### Ionisation energy, band gap and electron affinity of films with (100) faces that contain oxygen

For this report, 6 films with (100) faces that contain oxygen were studied. Their ionisation energy, band gap and electron affinity, as calculated with PBEsol in VASP, are shown in the table. A separate method, r2SCAN, was used to relax the crystal structures before these calculations were made.

| crystal | crystal structure | film | ionisation energy (eV) | band gap (eV) | electron affinity (eV) |
|---|---|---|---|---|---|
| BaZrO3(100) | I4/mcm | 11.9 Å | 6.0 | 3.5 | 2.47 |
| SiGeO4(100) | Cmmm | 12.3 Å | 8.0 | 2.9 | 5.10 |
| Sr2MgWO6(100) | I4/m | 11.0 Å | 5.4 | 1.8 | 3.61 |
| HfSnO4(100) | Cmmm | 13.4 Å | 7.5 | 1.5 | 6.01 |
| HfGeO4(100) | Cmmm | 12.9 Å | 7.8 | 1.2 | 6.63 |
| Ca4P2O(100) | I4/mmm | 11.3 Å | 2.9 | 0.2 | 2.72 |

The highest ionisation energy is found for SiGeO4(100) and the lowest for Ca4P2O(100), with values of 8.0 eV and 2.9 eV. On the whole, the electron affinity tends to be larger where the ionisation energy is higher. BaZrO3(100) departs from this tendency: its ionisation energy is higher than that of Sr2MgWO6(100) (6.0 eV against 5.4 eV), yet its electron affinity is smaller (2.47 eV against 3.61 eV).